## Band gaps for a set of crystals of space group Pm-3m that contain oxygen

For 8 crystals of space group Pm-3m that contain oxygen, the band gaps were calculated with HSEsol using VASP 6.6.1, and the results are collected in the following table. Relaxed structures were taken from a prior step with PBEsol. Unlike the other columns, the mean atomic mass is not calculated but follows directly from the formula.

```
crystal  band gap (eV)  mean atomic mass (u)
Y3InO              0.0                  79.5
Ba3GeO             0.0                 100.1
Pr3InO             0.0                 110.7
Ce3InO             0.0                 110.2
Sr3GeO             0.2                  70.3
Ca3PbO             0.3                  68.7
CeHf3O8            3.9                  67.0
Mg4SO3             5.2                  22.2
```

Averaged over the 3 crystals that contain indium, the band gap is 0.0 eV. For the remaining crystals the mean is 1.9 eV. Where the mean atomic mass is higher, the band gap is mostly smaller.